Let's look at 11 point defects in crystals that contain oxygen. We use VASP 6.6.1 with PBE to calculate their change in volume per atom and maximum gap near the Fermi level, and the table sums them up.

| crystal | crystal structure | defect | change in volume (%) | max. gap near the Fermi level (eV) |
|---|---|---|---|---|
| TiO2 | C2 | 12.5% Al | 0.622 | 3.11 |
| Mg2GeO4 | P-3m1 | N-doped, cell of 28 atoms | 0.704 | 2.47 |
| K2TaNbO6 | R3m | Hf-doped, cell of 40 atoms | 1.112 | 2.25 |
| Mg4Zn3O7 | R3m | 11.1% Ga | 1.403 | 1.77 |
| In2Ge2O7 | Fd-3m | Pb-doped, cell of 44 atoms | 1.456 | 0.63 |
| ZnSnO3 | R32 | 12.5% Ag | 1.590 | 0.53 |
| LiGdSO | P4/nmm | 25% Zn, −0.5% biaxial strain in the (001) plane | 1.750 | 2.78 |
| ScAlO3 | R32 | 8.33% F | 1.809 | 3.90 |
| MgZnO2 | P3m1 | 16.7% Ag | 2.372 | 0.35 |
| LiAuO | I4/mmm | 25% Pb | 15.928 | 0.65 |
| LaYTa2O8 | P2 | 12.5% Cl | 17.365 | 3.82 |

If we scan the maximum gap near the Fermi level column, ScAlO3 with 8.33% F comes out on top and MgZnO2 with 16.7% Ag ends up at the bottom. Knowing the maximum gap near the Fermi level of a crystal here tells us little about its change in volume per atom. Averaging the maximum gap near the Fermi level over the 3 crystals that contain zinc gives 0.88 eV. Over the remaining crystals it gives 2.45 eV.